The table below lists the change in volume per atom and distance to the site's neighbours of 18 point defects in crystals that contain silicon, all calculated with MACE-MPA-0 in MACE 0.3.16.

| crystal | crystal structure | defect | change in volume (%) | mean distance to neighbours (Å) |
|---|---|---|---|---|
| TaSi2 | P6_422 | Sb-doped, cell of 27 atoms | 2.242 | 2.9183 |
| Al6SiGe | P-6m2 | 25% Zn | -0.025 | 2.8242 |
| Si5Ge3Sn6 | Cm | Mg-doped, cell of 28 atoms | -0.677 | 2.7436 |
| ThTc2Si2 | I4/mmm | Sn-doped, +1.6% biaxial strain in the (001) plane, cell of 25 atoms | 3.610 | 2.6873 |
| TiSi | Pnma | 25% Ta | 0.997 | 2.6421 |
| Co2Ni2SiGe | Pm | 12.5% Pt | 2.391 | 2.6320 |
| CoSi | CsCl type | Zn-doped, cell of 32 atoms | 1.884 | 2.4830 |
| NiRuSi4 | P4/mmm | Ir-doped, cell of 24 atoms | 0.242 | 2.4686 |
| PdPtSi | I-4m2 | Co-doped, cell of 24 atoms | -1.349 | 2.3938 |
| Si7Ge5 | R3 | 7.14% P | -1.066 | 2.3820 |
| Si3Ge7C6 | Cm | 16.7% P | 7.016 | 2.3653 |
| HfSiO4 | I4_1/amd | Ag-doped, cell of 36 atoms | 1.116 | 2.3328 |
| SiC | zinc blende | 12.5% P | 6.668 | 2.1374 |
| Si3Ge3N8 | C2 | In-doped, cell of 28 atoms | 2.938 | 2.1017 |
| MoSi7C8 | R3m | 14.3% Ga | 1.851 | 1.9991 |
| TaSiC2 | P6_3mc | 25% N | -1.167 | 1.9813 |
| ZnSiN2 | Pna2_1 | 25% Ga | 2.966 | 1.9352 |
| Si7SnC8 | R3m | 3.12% B | 0.546 | 1.9348 |

As far as this table goes, the distance to the site's neighbours and the change in volume per atom seem to be unrelated. With a distance to the site's neighbours of 2.3938 Å, Co-doped PdPtSi nearly matches Si3Ge7C6 with 16.7% P at 2.3653 Å, yet the two part company on change in volume per atom, with -1.349 % and 7.016 %. Those 5 crystals that contain carbon come out at 2.0836 Å for the mean distance to the site's neighbours, and the remaining crystals at 2.5034 Å. For distance to the site's neighbours, Sb-doped TaSi2 sits at the upper end of the table with 2.9183 Å and Si7SnC8 with 3.12% B at the lower end with 1.9348 Å.